# Results for crystals that contain zinc: maximum zone-centre phonon frequency without LO shift, formation energy and refractive index

Listed below are 8 crystals that contain zinc together with their maximum zone-centre phonon frequency without LO shift, formation energy and refractive index, as calculated with r2SCAN+D3(BJ) using the unnamed code.

| crystal | max. phonon at Γ, no LO shift (cm⁻¹) | formation energy (eV/atom) | long-wavelength refractive index |
|---|---|---|---|
| HfZnF6 (R-3) | 645 | -3.505 | 1.5 |
| TiZnF6 (R-3) | 654 | -3.278 | 1.6 |
| HfZnO3 (R-3) | 677 | -2.845 | 2.1 |
| ZnS (P6_3mc) | 347 | -1.030 | 2.3 |
| Zn2AlCuS4 (I-42m) | 444 | -1.026 | 2.4 |
| ZnCu2SiS4 (Pmn2_1) | 526 | -0.733 | 2.6 |
| ZnAg2SiS4 (Pmn2_1) | 536 | -0.653 | 2.4 |
| ZnGeP2 (I-42d) | 402 | -0.282 | 3.2 |

Of all entries, ZnGeP2 shows the highest refractive index and HfZnF6 the lowest, with values of 3.2 and 1.5. The table shows a tendency for the formation energy to be higher in crystals whose refractive index is higher. One counterexample is ZnCu2SiS4, whose refractive index of 2.6 is higher than that of ZnAg2SiS4 (2.4). Its formation energy of -0.733 eV/atom is nevertheless lower than the -0.653 eV/atom found for ZnAg2SiS4.